Calculated minimum direct gap and electron affinity of films with (100) faces that contain arsenic

This table gives the minimum direct gap and electron affinity of 10 films with (100) faces that contain arsenic. The values come from HSE06@PBE calculations run in GPAW. The structures used here come from an earlier relaxation with PBE.

\begin{tabular}{lrrrr}
\hline
crystal & crystal structure & film & minimum direct gap (eV) & electron affinity (eV) \\
\hline
GaIn2AsP2(100) & Imm2 & 4.2 Å & 2.510 & 3.3 \\
In5AsP4(100) & Imm2 & 4.2 Å & 2.370 & 3.4 \\
ZnAs(100) & Pbca & 8.6 Å & 1.462 & 4.1 \\
Al2Ga3As5(100) & Imm2 & 4.1 Å & 2.380 & 3.4 \\
As2Te3(100) & C2/m & 20.9 Å & 0.954 & 4.2 \\
Al4GaAs5(100) & Imm2 & 4.1 Å & 2.555 & 3.4 \\
Ga4In2SbAsP4(100) & – & 8 Å, Sb at the surface & 1.909 & 3.6 \\
Sr4As2O(100) & I4/mmm & 9.7 Å & 1.052 & 2.0 \\
LiBeAs(100) & – & 9 Å, Li at the surface & 2.030 & 2.9 \\
Al2GaAsN2(100) & P2\_1 & 5.2 Å & 2.551 & 3.9 \\
\hline
\end{tabular}

The electron affinity and the minimum direct gap show no clear relation in this table. As2Te3(100) has the largest electron affinity, with 4.2 eV. Sr4As2O(100) has the smallest, with 2.0 eV.